For 8 crystals of three elements, I give the mean nearest-neighbour distance, density and formation energy below. These are calculated values, obtained with PET-MAD-S 1.6+D3(BJ) as implemented in UPET. I took the mean atomic mass from the formula, not from the calculations.

| crystal | structure | mean atomic mass (u) | mean nearest-neighbour distance (Å) | density (g/cm³) | formation energy (eV/atom) |
|---|---|---|---|---|---|
| Mg3SeS2 | R3 | 36.0 | 2.458 | 2.546 | −1.6366 |
| Cd4Te3Se | R3m | 113.9 | 2.752 | 5.741 | −0.5801 |
| Mg2AgSb | Heusler | 69.6 | 2.982 | 5.659 | −0.1480 |
| BaTiS4 | C2/c | 52.2 | 2.326 | 3.172 | −1.6309 |
| HfSeS | P3m1 | 96.5 | 2.583 | 6.781 | −1.7216 |
| In2SeS | Pm | 85.2 | 2.568 | 5.097 | −0.7115 |
| SiSeS | Ima2 | 46.4 | 2.183 | 2.918 | −0.6587 |
| In4AsP3 | Pm | 78.4 | 2.553 | 5.008 | −0.3531 |

Crystals with a higher density mostly have a larger mean nearest-neighbour distance as well, though not in every case. I note an exception in HfSeS and Mg2AgSb. The density is 6.781 g/cm³ for HfSeS and 5.659 g/cm³ for Mg2AgSb, and the mean nearest-neighbour distance is 2.583 Å and 2.982 Å, so the mean nearest-neighbour distance of HfSeS is smaller. For mean nearest-neighbour distance, the range runs from 2.183 Å for SiSeS up to 2.982 Å for Mg2AgSb.